### Table of surface energy and mean nearest-neighbour distance for films with (311) faces

The following surface energy and mean nearest-neighbour distance of 9 films with (311) faces were calculated with LAMMPS 22 Jul 2025 at the EAM level.

| crystal | crystal structure | film | surface energy (J/m²) | mean nearest-neighbour distance (Å) |
|---|---|---|---|---|
| Mg(311) | fcc | 5.4 Å | 0.446 | 3.107 |
| Ag(311) | fcc | 12.2 Å | 0.757 | 2.853 |
| Al(311) | fcc | 10.9 Å | 1.012 | 2.840 |
| Cu(311) | fcc | 9.7 Å | 1.407 | 2.513 |
| Au(311) | fcc | 6.2 Å | 1.493 | 2.693 |
| CuAu3(311) | Cu3Au type | 7.2 Å | 1.511 | 2.598 |
| Nb(311) | bcc | 5.0 Å | 2.035 | 2.457 |
| FeNi3(311) | Cu3Au type | 5.3 Å | 2.059 | 2.426 |
| W(311) | bcc | 13.9 Å | 2.860 | 2.685 |

The surface energy ranges from 0.446 J/m² for Mg(311) to 2.860 J/m² for W(311). The surface energy tends to run against the mean nearest-neighbour distance: a larger mean nearest-neighbour distance usually comes with a lower surface energy. Compare W(311) with Cu(311): the mean nearest-neighbour distance is 2.685 Å against 2.513 Å, while the surface energy is 2.860 J/m² against 1.407 J/m², so the surface energy of W(311) is higher despite its larger mean nearest-neighbour distance.